# Calculated electron affinity, surface energy and ionisation energy of films that contain scandium

Using PBEsol as implemented in CP2K, the electron affinity, surface energy and ionisation energy were computed for 12 films that contain scandium. The table summarizes these values.

| crystal | crystal structure | film | electron affinity (eV) | surface energy (J/m²) | ionisation energy (eV) |
|---|---|---|---|---|---|
| Sc4AlN5(110) | C2/m | 8.8 Å | 2.58 | 2.953 | 3.260 |
| Y2ScAlN4(010) | C2/m | 8.1 Å | 2.48 | 2.330 | 3.085 |
| YScInN3(100) | C2/m | 9.8 Å | 2.50 | 2.276 | 3.361 |
| Sc5AlN6(10-10) | P31m | 5.4 Å | 2.04 | 1.558 | 3.111 |
| ScAlN2(001) | I4_1/amd | 8.4 Å | 2.66 | 1.549 | 3.858 |
| ScTaO4(001) | P2/c | 7.7 Å | 3.62 | 1.549 | 6.626 |
| ScN(001) | rock salt | 6.7 Å | 3.53 | 1.381 | 3.588 |
| LiScO2(001) | P4_12_12 | 6.6 Å | 1.61 | 1.286 | 5.084 |
| ScAlGaN3(010) | Imm2 | 8.7 Å | 2.73 | 1.114 | 4.605 |
| Y2ScInN4(110) | P4mm | 7.1 Å | 2.54 | 1.009 | 3.589 |
| LuScO3(001) | C2/m | 11.7 Å | 2.23 | 1.009 | 6.051 |
| ScZnAlO4(11-20) | R3m | 8.1 Å | 2.53 | 0.637 | 5.025 |

- Among the crystals in the table, Sc4AlN5(110) has the highest surface energy, at 2.953 J/m², and ScZnAlO4(11-20) the lowest, at 0.637 J/m².
- Crystals with a higher ionisation energy tend to have a lower surface energy, although the relation is not strict.
- Not every pair follows this rule. With 6.626 eV against 3.589 eV, ScTaO4(001) has a higher ionisation energy than Y2ScInN4(110), but its surface energy is higher: 1.549 J/m² compared with 1.009 J/m².
- Of the crystals listed, 4 contain oxygen. Their mean surface energy is 1.120 J/m², while the mean for all others is 1.771 J/m².